Crystals of three elements: volume per atom, formation energy, longitudinal speed of sound and Young's modulus

We calculate the volume per atom, formation energy, longitudinal speed of sound and Young's modulus of 13 crystals of three elements with vdW-DF-C09, using SIESTA, and collect the results in the table below.

| crystal | structure | volume per atom (Å³) | formation energy (eV/atom) | longitudinal speed of sound (km/s) | Young's modulus (GPa) |
|---|---|---|---|---|---|
| FeNiPd2 | P2/m | 13.0 | 0.030 | 5.540 | 218 |
| Ba3Al2In2 | Immm | 35.3 | -0.387 | 3.086 | 30 |
| YHfNi4 | F-43m | 13.9 | -0.431 | 5.238 | 198 |
| W2S5O | I4/mmm | 22.9 | -0.485 | 5.990 | 116 |
| AlGaSe5 | I-4 | 24.2 | -0.498 | 3.630 | 58 |
| MgGeN2 | R-3m | 9.8 | -0.739 | 8.586 | 365 |
| ZnCu3O4 | Pm-3m | 9.3 | -0.990 | 6.285 | 165 |
| Ti3NbN4 | Pm-3m | 9.7 | -2.098 | 9.607 | 495 |
| TaCuO3 | R-3c | 11.0 | -2.234 | 6.121 | 194 |
| LuGaO3 | cubic perovskite | 10.9 | -2.659 | 6.170 | 271 |
| ZrNF | half-Heusler | 11.5 | -2.705 | 7.195 | 192 |
| HfNF | half-Heusler | 11.3 | -2.716 | 5.161 | 146 |
| YGaO3 | cubic perovskite | 11.1 | -2.823 | 7.410 | 277 |

The table shows a tendency for longitudinal speed of sound and Young's modulus to rise together. The tendency does not hold for ZnCu3O4 and FeNiPd2. With 6.285 km/s against 5.540 km/s, ZnCu3O4 has the higher longitudinal speed of sound, yet its Young's modulus (165 GPa) is lower than that of FeNiPd2 (218 GPa). A further case is W2S5O, which has a higher longitudinal speed of sound than YHfNi4 (5.990 km/s and 5.238 km/s) but a Young's modulus that is lower than the one for YHfNi4 (116 GPa versus 198 GPa). At the top of the range for Young's modulus stands Ti3NbN4 with 495 GPa. At the bottom stands Ba3Al2In2 with 30 GPa. Averaging the Young's modulus gives 300 GPa over the 4 crystals that contain nitrogen and 170 GPa over the others.